Listed below are 11 single layers. Their ionisation energy, energy above the bulk and band gap were calculated in VASP 6.6.1 with PBE+D3(BJ).

```
crystal     ionisation energy (eV)  energy above the bulk (J/m²)  band gap (eV)
ZrHf4S10                      6.34                         0.400          1.145
ZrHfSe3S                      5.64                         0.418          0.522
CrGeTe3                       4.80                         0.440          0.208
TaReS4                        5.68                         0.545          1.343
CuCl2                         6.60                         0.214          0.227
ZrHf2S6                       6.35                         0.397          1.150
NbSeSBr2                      5.23                         0.298          1.471
Pt3SnSe6S2                    5.39                         0.501          0.879
Li4I2O                        5.99                         0.405          4.500
SiGe5P6                       5.64                         0.462          1.658
PbI2                          6.33                         0.196          2.588
```

Band gap ranges from 0.208 eV for CrGeTe3 to 4.500 eV for Li4I2O. Between energy above the bulk and band gap there is no clear trend in these data. Energy above the bulk hardly separates ZrHf4S10 and Li4I2O (0.400 J/m², 0.405 J/m²), but band gap does (1.145 eV, 4.500 eV).